The table lists the defect formation energy and density of states near the Fermi level of 12 niobium vacancies, all calculated with PBE+D3(BJ) in the unnamed code.

| crystal | crystal structure | defect | defect formation energy (eV) | DOS within 0.4 eV of the Fermi level (states/eV per atom) |
|---|---|---|---|---|
| Nb3VSe8 | P3m1 | Nb vacancy (site 1 of 3), cell of 35 atoms | 4.535 | 0.66 |
| Nb2Se3S | P3m1 | Nb vacancy (next to 6 Se), cell of 23 atoms | 4.356 | 0.59 |
| NbSeS | P6_3mc | Nb vacancy, cell of 23 atoms | 4.556 | 0.54 |
| NbMoSe4 | Cm | Nb vacancy, cell of 35 atoms | 5.273 | 0.53 |
| TiNbS4 | P-6m2 | Nb vacancy, cell of 23 atoms | 5.906 | 0.50 |
| Nb2TeS3 | Pmn2_1 | Nb vacancy (5-fold site), cell of 23 atoms | 4.149 | 0.48 |
| NbPtSe3S | P3m1 | Nb vacancy, cell of 23 atoms | 3.638 | 0.36 |
| NbWSe4 | P-6m2 | Nb vacancy, cell of 53 atoms | 4.635 | 0.36 |
| Nb2W2Se7S | P3m1 | Nb vacancy (site 1 of 2), cell of 47 atoms | 4.177 | 0.32 |
| NbWTe2Se2 | P3m1 | Nb vacancy, cell of 23 atoms | 2.990 | 0.29 |
| NbWS4 | P-6m2 | Nb vacancy, cell of 23 atoms | 5.718 | 0.28 |
| NbMoS4 | P-6m2 | Nb vacancy, −1.2% biaxial strain in the (0001) plane, cell of 23 atoms | 5.583 | 0.27 |

We see no clear link between the density of states near the Fermi level and the defect formation energy here. The mean density of states near the Fermi level comes to 0.31 states/eV per atom for the 4 crystals that contain tungsten, against 0.49 states/eV per atom for the rest.

These are neutral defects. Their energies use the pure elements as the reservoir for exchanged atoms.